We consider 20 crystals of space group Pm-3m that contain carbon. Their minimum optical phonon frequency, maximum zone-centre phonon frequency without LO shift and lattice parameter a were calculated with MACE 0.3.16 at the MACE-MPA-0 level and are listed below.

| crystal | min. optical phonon at Γ (cm⁻¹) | max. phonon at Γ, no LO shift (cm⁻¹) | a (Å) |
|---|---|---|---|
| CdNi3C | 113.9 | 437.6 | 3.8561 |
| Hf3MoC4 | 137.1 | 598.9 | 4.5741 |
| TaMo3C4 | −136.9 | 395.6 | 4.4042 |
| Fe4C | 169.2 | 641.4 | 3.7652 |
| LiNi3C | 116.1 | 590.3 | 3.7558 |
| Ti3TlC | 92.8 | 402.8 | 4.2315 |
| TaNb3C4 | 129.3 | 533.5 | 4.4964 |
| Hf3TaC4 | 130.3 | 613.3 | 4.5990 |
| Sc4C3N | 144.5 | 503.1 | 4.6532 |
| V3WC4 | 148.7 | 537.2 | 4.2215 |
| Co3HgC | 114.5 | 456.1 | 3.8441 |
| Ta3NbC4 | 113.3 | 540.1 | 4.4805 |
| MgNi3C | 119.2 | 503.3 | 3.8110 |
| Hf3WC4 | 122.7 | 612.2 | 4.5656 |
| Hf3NbC4 | 146.2 | 590.6 | 4.6132 |
| Ti3AlC | 180.2 | 558.3 | 4.1530 |
| Ta4C | 74.2 | 537.8 | 4.3094 |
| Ni3HgC | 108.5 | 415.4 | 3.8630 |
| Ta3WC4 | 41.9 | 505.6 | 4.4447 |
| Ga4C | −71.2 | 342.4 | 4.2973 |

In general, a higher minimum optical phonon frequency goes together with a higher maximum zone-centre phonon frequency without LO shift. An exception is Sc4C3N. Its minimum optical phonon frequency of 144.5 cm⁻¹ exceeds the 116.1 cm⁻¹ of LiNi3C, but its maximum zone-centre phonon frequency without LO shift, 503.1 cm⁻¹, is lower than that of LiNi3C, 590.3 cm⁻¹. Although the minimum optical phonon frequency is almost equal for LiNi3C (116.1 cm⁻¹) and Co3HgC (114.5 cm⁻¹), the maximum zone-centre phonon frequency without LO shift differs markedly, at 590.3 cm⁻¹ against 456.1 cm⁻¹. The highest minimum optical phonon frequency is found for Ti3AlC and the lowest for TaMo3C4. Negative entries in the phonon table should be read as imaginary frequencies. A structure that shows one is not stable in the form given.